# Crystals of space group R3m that contain oxygen: calculated volume per atom, minimum direct gap and density

Table 1 gives calculated values of volume per atom, minimum direct gap and density for 9 crystals of space group R3m that contain oxygen. The calculations used r2SCAN and were run in VASP 6.6.1. The mean atomic mass is not a calculated result. It follows directly from the chemical formula.

```
crystal   volume per atom (Å³)  mean atomic mass (u)  minimum direct gap (eV)  density (g/cm³)
HfGeO3                  13.916                 59.82                    4.074             7.14
CaSnO2                  16.846                 47.70                    2.741             4.70
MgAlGaO4                10.274                 26.43                    3.680             4.27
NaGeNO                  17.417                 31.41                    0.972             2.99
NaNO3                   11.763                 17.00                    3.095             2.40
NaHO                     9.697                 13.33                    4.390             2.28
KNO3                    14.927                 20.22                    3.524             2.25
LiNO3                   10.962                 13.79                    2.998             2.09
LiCNO                   10.598                 12.24                    5.514             1.92
```

Crystals with a higher density tend to have a higher mean atomic mass. The trend does not hold for MgAlGaO4 relative to NaGeNO. The density is higher for MgAlGaO4 (4.27 g/cm³) than for NaGeNO (2.99 g/cm³). The mean atomic mass of MgAlGaO4 (26.43 u) is nonetheless lower than that of NaGeNO (31.41 u). A heavier mean atomic mass raises density, and a larger volume per atom lowers it. For NaGeNO the second effect dominates, with 17.417 Å³ against 10.274 Å³ for MgAlGaO4. It is therefore less dense than MgAlGaO4. The 5 crystals that contain nitrogen have a mean density of 2.33 g/cm³. The remaining crystals average 4.60 g/cm³. In the series LiNO3 2.09 g/cm³, NaNO3 2.40 g/cm³, KNO3 2.25 g/cm³, one element moves down a group while the rest stays fixed. The density does not change in one direction along it.